For 6 point defects in crystals that contain scandium, the outward shift of the neighbours, maximum shift of a host atom and density of states near the Fermi level were computed with r2SCAN+rVV10. The program used was the unnamed code. The table summarises the results.

| crystal | crystal structure | defect | mean outward shift of neighbours (Å) | max. shift of a host atom (Å) | DOS within 0.4 eV of the Fermi level (states/eV per atom) |
|---|---|---|---|---|---|
| ThSc3As4 | Pm-3m | Sc vacancy, cell of 31 atoms | 0.1 | 0.1 | 0.18 |
| Sc2AlSi2 | P4/mbm | Si-on-Sc antisite, cell of 30 atoms | 0.0 | 0.1 | 0.37 |
| Sc8N5 | R-3m | Sc vacancy (site 3 of 4), cell of 51 atoms | 0.1 | 0.1 | 0.41 |
| LiSc2Co | Heusler | Li-on-Sc antisite, cell of 32 atoms | 0.0 | 0.1 | 0.66 |
| Ba2ScPbO6 | Fm-3m | Sc-on-Ba antisite, cell of 30 atoms | -0.1 | 1.0 | 0.69 |
| Sc7P3 | P6_3mc | P vacancy, cell of 39 atoms | 0.0 | 0.2 | 0.92 |

Broadly speaking, the density of states near the Fermi level increases with the maximum shift of a host atom in this set, so that a larger maximum shift of a host atom generally means a higher density of states near the Fermi level. Not every crystal fits this picture. For the Sc-on-Ba antisite in Ba2ScPbO6 the maximum shift of a host atom is 1.0 Å, which is larger than the 0.2 Å of the P vacancy in Sc7P3, but for the P vacancy in Sc7P3 the density of states near the Fermi level is 0.92 states/eV per atom, and that of the Sc-on-Ba antisite in Ba2ScPbO6, 0.69 states/eV per atom, is lower. The density of states near the Fermi level ranges from 0.18 states/eV per atom for the Sc vacancy in ThSc3As4 to 0.92 states/eV per atom for the P vacancy in Sc7P3.